We calculated the density, mean nearest-neighbour distance and net spin moment per atom of 6 crystals that contain bismuth with PBEsol, using Quantum ESPRESSO, and collect the results here. Note that the mean atomic mass comes from the formula alone, not from the calculations.

| crystal | structure | density (g/cm³) | mean nearest-neighbour distance (Å) | net moment per atom (μB) | mean atomic mass (u) |
|---|---|---|---|---|---|
| VPb2BiO6 | P4/mmm | 9.095 | 2.117 | 0.097 | 77.0 |
| Mg2VBiN4 | I-4m2 | 6.793 | 2.151 | 0.127 | 45.6 |
| MnBiO3 | R3 | 8.709 | 2.010 | 0.200 | 62.4 |
| Sr2RuBiO6 | Fm-3m | 6.630 | 2.169 | 0.300 | 58.1 |
| SrFe2Bi2 | I4/mmm | 8.790 | 2.831 | 1.020 | 123.5 |
| MnPtBi | P4_2/mmc | 11.781 | 2.763 | 1.474 | 153.0 |

On the whole, a larger net spin moment per atom goes with a larger mean nearest-neighbour distance, but not in every case. One exception is MnBiO3, with a net spin moment per atom of 0.200 μB and a mean nearest-neighbour distance of 2.010 Å, compared with VPb2BiO6, with a net spin moment per atom of 0.097 μB and a mean nearest-neighbour distance of 2.117 Å. Its net spin moment per atom is larger, but its mean nearest-neighbour distance is smaller.

Keep in mind that such calculations say nothing about whether every one of these crystals can be made, and some are known only from theory.